The table below lists the distance to the site's neighbours, change in volume per atom and density of states near the Fermi level of 9 point defects in crystals that contain barium, calculated with r2SCAN in VASP.

```
crystal      crystal structure                                           defect  mean distance to neighbours (Å)  change in volume (%)  DOS within 0.4 eV of the Fermi level (states/eV per atom)
Ba2Pd4BiAs3               I4mm                                           25% Cu                             2.54                 -1.39                                                      0.303
BaPtSi3                   I4mm                       Sr-doped, cell of 25 atoms                             3.34                 -1.21                                                      0.306
BaMoO3        cubic perovskite                                            25% K                             2.85                 -2.02                                                      0.366
BaMg2Tl                Heusler                       Hg-doped, cell of 32 atoms                             3.23                 -0.81                                                      0.372
Ba2Bi                   I4/mmm                                           25% Sn                             3.73                  0.29                                                      0.401
BaMg14Ga                  Amm2                       Cd-doped, cell of 32 atoms                             3.19                 -0.39                                                      0.441
BaRuO3                P6_3/mmc                       Sb-doped, cell of 30 atoms                             1.99                  2.27                                                      0.596
BaRh2As2                I4/mmm                       Pb-doped, cell of 25 atoms                             2.70                  2.18                                                      0.636
BaTiGe                  P4/nmm  25% In, −1.6% biaxial strain in the (001) plane                             2.76                  1.49                                                      1.111
```

The change in volume per atom ranges from -2.02 % for BaMoO3 with 25% K to 2.27 % for Sb-doped BaRuO3. In general, the change in volume per atom is larger where the density of states near the Fermi level is higher. The trend does not hold for all pairs. The density of states near the Fermi level of BaTiGe with 25% In is higher than that of Sb-doped BaRuO3 (1.111 states/eV per atom against 0.596 states/eV per atom), but its change in volume per atom is smaller (1.49 % against 2.27 %).